For 11 crystals that contain iron, the minimum optical phonon frequency, elastic constant C44 and maximum zone-centre phonon frequency without LO shift listed here were calculated with CHGNet 0.3.0, using the chgnet package.

| crystal | min. optical phonon at Γ (cm⁻¹) | C44 (GPa) | max. phonon at Γ, no LO shift (cm⁻¹) |
|---|---|---|---|
| FeNi (P4/mmm) | 128.77 | 54.2 | 154.76 |
| FeSi (P2_13) | 70.36 | 38.8 | 216.36 |
| Ba2Fe2Se2Cl2O (I4/mmm) | 50.83 | 16.7 | 252.04 |
| LaFe2BiO6 (R3) | 73.86 | 40.9 | 534.41 |
| ScFe2BiO6 (R3) | 83.08 | 41.2 | 573.82 |
| LuCrFeO4 (R3m) | 63.17 | 35.4 | 576.37 |
| Fe3TeO6 (R3) | 91.47 | 27.2 | 583.79 |
| AlFe2BiO6 (R3) | 97.49 | 40.6 | 641.94 |
| FeSbO3 (R3c) | 76.47 | 20.9 | 660.09 |
| La2ScFeO6 (P4/mmm) | -264.10 | 54.0 | 801.66 |
| Fe3AsO7 (R3m) | -69.09 | 35.3 | 804.07 |

At the top of the range in elastic constant C44 stands FeNi with 54.2 GPa, while Ba2Fe2Se2Cl2O, with 16.7 GPa, sits at the bottom. In this table the minimum optical phonon frequency and the elastic constant C44 show no clear relation.

A negative phonon frequency in the table should be read as an imaginary one. It follows that a structure showing such a frequency is not stable in its present form.